## Effective hole mass, effective electron mass and band gap of crystals that contain arsenic

Unnamed-code calculations with r2SCAN give the effective hole mass, effective electron mass and band gap listed here for 11 crystals that contain arsenic. Structures had been relaxed with PBE before these calculations. Mean atomic mass is fixed by the formula, so it is not a result of these calculations.

<table>
<tr><th>crystal</th><th>structure</th><th>hole mass (mₑ)</th><th>electron mass (mₑ)</th><th>mean atomic mass (u)</th><th>band gap (eV)</th></tr>
<tr><td>Li4CuAgAs2</td><td>R3m</td><td>0.13</td><td>0.044</td><td>44</td><td>0.31</td></tr>
<tr><td>AuAsO2</td><td>R-3m</td><td>1.37</td><td>0.421</td><td>76</td><td>0.42</td></tr>
<tr><td>Ga2In3As2P3</td><td>Cm</td><td>0.12</td><td>0.050</td><td>73</td><td>0.60</td></tr>
<tr><td>Al3GaInAs5</td><td>R3m</td><td>0.21</td><td>0.080</td><td>64</td><td>0.77</td></tr>
<tr><td>Mg6BiSbAs2</td><td>Ama2</td><td>0.27</td><td>0.137</td><td>63</td><td>0.77</td></tr>
<tr><td>Al5Ga4In3As12</td><td>P1</td><td>0.19</td><td>0.076</td><td>69</td><td>1.04</td></tr>
<tr><td>Ga3As2P</td><td>Imm2</td><td>0.14</td><td>0.062</td><td>65</td><td>1.06</td></tr>
<tr><td>AlGa2In2As2P3</td><td>Cm</td><td>0.19</td><td>0.085</td><td>64</td><td>1.13</td></tr>
<tr><td>Al3Ga2InAs6</td><td>P1</td><td>0.22</td><td>0.103</td><td>65</td><td>1.20</td></tr>
<tr><td>GaAlAs2</td><td>Cm</td><td>0.21</td><td>0.114</td><td>62</td><td>1.28</td></tr>
<tr><td>Al3In2As5</td><td>C2</td><td>0.19</td><td>0.085</td><td>69</td><td>1.33</td></tr>
</table>

Of all crystals here, AuAsO2 has the largest effective hole mass and Ga2In3As2P3 the smallest. Where the effective hole mass is larger, the effective electron mass is usually larger too. An exception: Al3GaInAs5 has a larger effective hole mass than AlGa2In2As2P3 (0.21 mₑ against 0.19 mₑ), while its effective electron mass is smaller (0.080 mₑ against 0.085 mₑ).